# Table of maximum atomic spin moment and maximum gap near the Fermi level for point defects in crystals that contain chlorine

Using SIESTA with LDA, we calculated the maximum atomic spin moment and maximum gap near the Fermi level of 7 point defects in crystals that contain chlorine. The table summarises these values. All structures had first been relaxed with PBEsol, and the calculations were then done on those structures.

```
crystal   crystal structure                             defect  max. spin moment of an atom (μB)  max. gap near the Fermi level (eV)
Rb2ICl               P4/mmm         Te-doped, cell of 32 atoms                             0.669                                 2.5
KCl               rock salt         Se-doped, cell of 32 atoms                             0.851                                 3.7
Cs2ReCl6              Fm-3m         Se-doped, cell of 36 atoms                             2.139                                 0.4
PbCl2                  Pnma         Au-doped, cell of 24 atoms                             0.375                                 2.1
Rb4HCl3              P4/mmm         Se-doped, cell of 32 atoms                             0.532                                 3.0
CsCl              rock salt  Cl interstitial, cell of 33 atoms                             0.418                                 4.2
RbK2Cl3              I4/mmm          S-doped, cell of 30 atoms                             0.887                                 3.7
```

The maximum gap near the Fermi level ranges from 0.4 eV for Se-doped Cs2ReCl6 up to 4.2 eV for the Cl interstitial in CsCl. Knowing the maximum atomic spin moment of a crystal here tells us little about its maximum gap near the Fermi level.